Longitudinal speed of sound and volume per atom of crystals of space group C2/c

Table below has 16 crystals of space group C2/c. Columns: longitudinal speed of sound and volume per atom. All values calculated with MACE-MPA-0 in MACE 0.3.16.

```
crystal     longitudinal speed of sound (km/s)  volume per atom (Å³)
ScInSi2O7                                 7.63                 12.17
Sc2GeO5                                   7.53                 13.03
Na2Al3AgO6                                7.28                 10.27
YSc2In2N5                                 7.14                 12.80
Ga2Ge2O7                                  5.67                 12.53
AlCo2Cu                                   5.63                 11.65
Hf2CrN3                                   5.41                 10.75
Fe2Pd                                     4.68                 13.40
LaNbS4                                    4.53                 23.79
PdAs2                                     4.32                 20.40
GeSnO3                                    4.29                 15.53
Cu2GeO2                                   3.89                 13.34
NaLiAg2O2                                 3.84                 14.81
Zn3Sb2O8                                  3.60                 15.44
Sr2MgPd2                                  3.55                 26.45
Cs4SnO4                                   2.78                 27.37
```

Largest value of longitudinal speed of sound is for ScInSi2O7 (7.63 km/s). Smallest is for Cs4SnO4 (2.78 km/s). Trend: higher longitudinal speed of sound, smaller volume per atom. It holds for most rows, not all.

Sc2GeO5 and Hf2CrN3 go against this. Longitudinal speed of sound: 7.53 km/s for Sc2GeO5, 5.41 km/s for Hf2CrN3. Volume per atom: 13.03 Å³ for Sc2GeO5, 10.75 Å³ for Hf2CrN3. So Sc2GeO5 has the higher longitudinal speed of sound but the larger volume per atom. Similar longitudinal speed of sound, different volume per atom: Zn3Sb2O8 (3.60 km/s, 15.44 Å³) and Sr2MgPd2 (3.55 km/s, 26.45 Å³). Split the table. The 3 crystals that contain scandium have a mean longitudinal speed of sound of 7.43 km/s. The remaining ones have 4.57 km/s.